# Computed density, formation energy and effective hole mass for crystals of space group Immm

The density, formation energy and effective hole mass of 13 crystals of space group Immm were computed with PBE. VASP was used for all runs, and the table shows the results.

| crystal | density (g/cm³) | formation energy (eV/atom) | hole mass (mₑ) |
|---|---|---|---|
| Li4AgCl5 | 2.8 | -1.5480 | 1.54 |
| Sc3Al2N5 | 4.1 | -1.5046 | 0.39 |
| Na3Ag2F5 | 4.4 | -2.0041 | 1.94 |
| Si3GeO8 | 4.7 | -2.3451 | 1.29 |
| Mg2SnSe3 | 4.8 | -0.9151 | 0.23 |
| SiGe3O8 | 5.6 | -1.8443 | 1.30 |
| HfTi3O8 | 5.6 | -3.1496 | 2.53 |
| Sc3In2N5 | 5.9 | -0.9895 | 0.46 |
| YGa4N5 | 6.7 | -0.2515 | 0.29 |
| HfGe3O8 | 6.9 | -2.0316 | 1.58 |
| La3Ge2N3O4 | 7.1 | -1.7716 | 1.33 |
| HfGeSn2O8 | 7.1 | -2.0613 | 1.66 |
| Lu2Al3N5 | 7.8 | -1.2538 | 0.38 |

In general, a higher formation energy goes with a smaller effective hole mass. An exception to the trend: Li4AgCl5 has a higher formation energy than Si3GeO8 (-1.5480 eV/atom against -2.3451 eV/atom), but a larger effective hole mass (1.54 mₑ against 1.29 mₑ).